**Calculated volume per atom, density and band gap of crystals of space group R-3m**

Using GPAW 26.7.0 and PBEsol, we calculated the volume per atom, density and band gap of 9 crystals of space group R-3m, and the table that follows lists them for each crystal.

| crystal | volume per atom (Å³) | density (g/cm³) | band gap (eV) |
|---|---|---|---|
| BaHgTe2 | 34.5 | 7.146 | 0.243 |
| Na5CuSb2 | 26.1 | 3.359 | 0.449 |
| K3Cu3As2 | 23.8 | 3.996 | 1.174 |
| ZrHfS4 | 18.3 | 6.023 | 0.000 |
| Rh3Sn2S2 | 17.4 | 8.302 | 0.000 |
| Hf2SiO | 15.0 | 11.079 | 0.000 |
| PtRh | 14.3 | 17.244 | 0.000 |
| AgHF2 | 13.9 | 4.383 | 1.409 |
| BAs | 13.8 | 5.164 | 0.154 |

Crystals with a higher density tend to have a smaller band gap. Contrary to this tendency, AgHF2 has a higher density than Na5CuSb2 (4.383 g/cm³ against 3.359 g/cm³), while its band gap is larger (1.409 eV against 0.449 eV).